Table: lattice parameter a and Poisson's ratio of crystals with the fcc structure

Below are 6 crystals with the fcc structure. For each one, the table gives lattice parameter a and Poisson's ratio. The values come from GFN1-xTB calculations in tblite.

```
crystal  a (Å)  Poisson's ratio
Ag        4.23            0.402
Ti        4.19            0.324
Pd        3.98            0.472
Ir        3.94            0.280
Rh        3.85            0.304
Ru        3.83            0.214
```

- Sort the crystals by Poisson's ratio. The lattice parameter a then mostly rises along the list. So a higher Poisson's ratio tends to go with a larger lattice parameter a.
- Compare Pd with Ag. Pd has the higher Poisson's ratio: 0.472 against 0.402. Its lattice parameter a is smaller, though: 3.98 Å against 4.23 Å.
- The highest Poisson's ratio in the table belongs to Pd. The lowest belongs to Ru.